## Results for point defects in crystals that contain gallium: maximum atomic spin moment, maximum shift of a host atom, defect formation energy and maximum gap near the Fermi level

Each of the 7 point defects in crystals that contain gallium below was calculated with PBEsol in the unnamed code, and the table gives the resulting maximum atomic spin moment, maximum shift of a host atom, defect formation energy and maximum gap near the Fermi level.

| crystal | crystal structure | defect | max. spin moment of an atom (μB) | max. shift of a host atom (Å) | defect formation energy (eV) | max. gap near the Fermi level (eV) |
|---|---|---|---|---|---|---|
| Al6GaP7 | Cm | P vacancy (site 6 of 7), cell of 41 atoms | 0.1 | 0.348 | 4.0 | 1.2 |
| GaCuW2O8 | P2 | H interstitial, cell of 25 atoms | 0.3 | 0.289 | 0.6 | 0.3 |
| MgGa2GeN4 | I-4 | Mg vacancy, cell of 39 atoms | 0.3 | 0.093 | 6.5 | 1.4 |
| Al2Ga2SnO8 | C2/m | Ga vacancy, cell of 38 atoms | 0.6 | 0.331 | 10.2 | 2.7 |
| ScAl2GaN4 | Pm | H interstitial, +3% biaxial strain in the (010) plane, cell of 33 atoms | 0.2 | 0.327 | 1.6 | 2.3 |
| Al2GaInN4 | P-42m | In vacancy, cell of 31 atoms | 0.5 | 0.046 | 6.0 | 1.2 |
| ZnGa2S4 | I-4 | Ga vacancy (site 2 of 2), cell of 34 atoms | 0.3 | 0.077 | 5.5 | 2.0 |

The defect formation energy is highest for the Ga vacancy in Al2Ga2SnO8 (10.2 eV) and lowest for the H interstitial in GaCuW2O8 (0.6 eV). Crystals with a higher defect formation energy mostly have a larger maximum atomic spin moment as well, though not in every case. Compare the P vacancy in Al6GaP7 and the H interstitial in GaCuW2O8: the defect formation energy is 4.0 eV for the P vacancy in Al6GaP7 and 0.6 eV for the H interstitial in GaCuW2O8, while the maximum atomic spin moment is 0.1 μB and 0.3 μB. So here the higher defect formation energy goes with the smaller maximum atomic spin moment.

For these energies, the defects are taken as neutral and the atoms are exchanged with the pure elements.